This table covers 13 crystals that contain tantalum. The columns give formation energies, calculated with PBE in CP2K. The mean atomic mass is not a calculated result. It follows from the formula.

| crystal | formation energy (eV/atom) | mean atomic mass (u) |
|---|---|---|
| Ta2GeC (P-4m2) | 0.2566 | 111.6 |
| Ti4TaAl9Mo2 (Pmmm) | -0.3176 | 50.4 |
| Ta3Si4Ge2 (C222) | -0.3659 | 88.9 |
| TaWCN (P3m1) | -0.4724 | 97.7 |
| Ta3SnSe6 (P6_3/mcm) | -0.7615 | 113.5 |
| TaVP2 (Imm2) | -0.8830 | 73.5 |
| HfTa3N4 (P4/mmm) | -1.2122 | 97.2 |
| HfTaNbN3 (Cm) | -1.3510 | 82.4 |
| HfTi2Ta2NbN6 (Pmm2) | -1.4017 | 67.8 |
| Ti4TaCN4 (Imm2) | -1.5075 | 44.0 |
| Ta3RuO8 (Cmmm) | -2.4133 | 64.3 |
| NaLi3Ta2Nb2O12 (Cm) | -2.5242 | 39.2 |
| K2TaNbO6 (P4mm) | -2.6227 | 44.8 |

Crystals with a higher mean atomic mass mostly have a higher formation energy as well. HfTa3N4 and Ti4TaAl9Mo2 break the trend. The mean atomic mass is higher for HfTa3N4 (97.2 u) than for Ti4TaAl9Mo2 (50.4 u). The formation energy is lower for HfTa3N4 (-1.2122 eV/atom) than for Ti4TaAl9Mo2 (-0.3176 eV/atom). Split the table by whether the crystals contain oxygen. The 3 that do have a mean formation energy of -2.5201 eV/atom. The others have a mean of -0.8016 eV/atom.